The following table lists 16 crystals of two elements together with their volume per atom, density and minimum direct gap, values that were obtained from r2SCAN+D4 calculations carried out in the unnamed plane-wave code. The column of mean atomic masses stands apart from the rest, as these values follow from the formula rather than from the calculations.

```
crystal	volume per atom (Å³)	mean atomic mass (u)	density (g/cm³)	minimum direct gap (eV)
Li2O (antifluorite)	7.904	10	2.1	6.27
C5F4 (P2_1/c)	12.005	15	2.1	3.26
SiC (R3m)	10.263	20	3.2	3.52
MgO (rock salt)	9.219	20	3.6	5.77
SiS2 (Ibam)	24.607	31	2.1	3.51
ZnO2 (Pa-3)	9.559	32	5.6	3.04
CaCl2 (Pnnm)	27.616	37	2.2	6.07
MgSe (zinc blende)	26.038	52	3.3	3.38
Ag2O3 (Fdd2)	12.310	53	7.1	0.89
In2O3 (R-3c)	12.664	56	7.3	1.88
BeTe (zinc blende)	22.356	68	5.1	4.03
GaSe (Pnnm)	25.768	74	4.8	2.08
BiO2 (C2/c)	14.079	80	9.5	1.74
B2Te5 (I4/m)	26.635	94	5.9	1.19
Ga2Te5 (I4/m)	31.689	111	5.8	1.27
Bi2Se3 (R-3m)	29.315	131	7.4	0.69
```

- The largest volume per atom in the table is found for Ga2Te5, namely 31.689 Å³, and the smallest for Li2O, namely 7.904 Å³.
- In most cases, a crystal whose volume per atom is larger than that of another also has the higher mean atomic mass of the two, though some pairs depart from this pattern.
- CaCl2 runs against this tendency: its volume per atom of 27.616 Å³ is larger than that of BiO2 (14.079 Å³), yet its mean atomic mass, 37 u, is lower than the 80 u found for BiO2.
- The mean volume per atom is 10.956 Å³ among the 6 crystals that contain oxygen and 23.629 Å³ among those that do not.